The table lists the defect formation energy and gap between filled and empty levels of 17 point defects in crystals that contain tantalum. All values were calculated with PBE in VASP.

```
crystal,crystal structure,defect,defect formation energy (eV),gap between filled and empty levels (eV)
NaLiTa2O6,R3,"Na-on-Li antisite, cell of 40 atoms",0.344,3.227
TaNbO5,C2/m,"Nb-on-Ta antisite, cell of 28 atoms",0.578,1.750
TaCu3Se4,P-43m,"Se vacancy, cell of 31 atoms",3.648,1.312
Li2TaNbO6,Amm2,"O vacancy (next to 1 Li, 1 Nb and 1 Ta), cell of 29 atoms",5.662,0.989
LaScTa2O8,Cm,"O vacancy (site 4 of 8), cell of 23 atoms",6.325,0.948
Ta2O5,C2/m,"O vacancy (site 3 of 3), cell of 27 atoms",5.424,0.592
Ta3NbO10,Pm,"O vacancy (site 8 of 10), cell of 27 atoms",5.745,0.282
TaNb3Sb4,Pmm2,"Sb-on-Ta antisite, cell of 32 atoms",2.356,0.000
MgHfTa2O8,P2,"Li interstitial, cell of 25 atoms",0.442,0.000
Sc2TaNbO8,P2,"Cu interstitial, cell of 25 atoms",4.037,0.000
TaNbAl2N4O2,P1,"Al vacancy (site 1 of 2), cell of 29 atoms",10.299,0.000
NaLiTa2O4,P-3m1,"Na-on-Ta antisite, −0.8% biaxial strain in the (0001) plane, cell of 32 atoms",2.732,0.000
Ta2Nb2AsP3,Cm,"Ta vacancy (next to 6 P), cell of 23 atoms",4.139,0.000
TaNbP2,Cm,"Nb vacancy (site 1 of 2), cell of 23 atoms",4.559,0.000
Ta3NbN4,Cmm2,"Ta vacancy (site 1 of 2), cell of 31 atoms",3.333,0.000
TaNbP4,Cm,"Nb-on-Ta antisite, cell of 36 atoms",-0.074,0.000
TaNb5N6,Pmm2,"N vacancy (site 3 of 4), cell of 23 atoms",4.457,0.000
```

Defect formation energy and gap between filled and empty levels show no clear relation in this table.

Each defect is neutral. The energies are computed with the pure elements as the source and sink of exchanged atoms.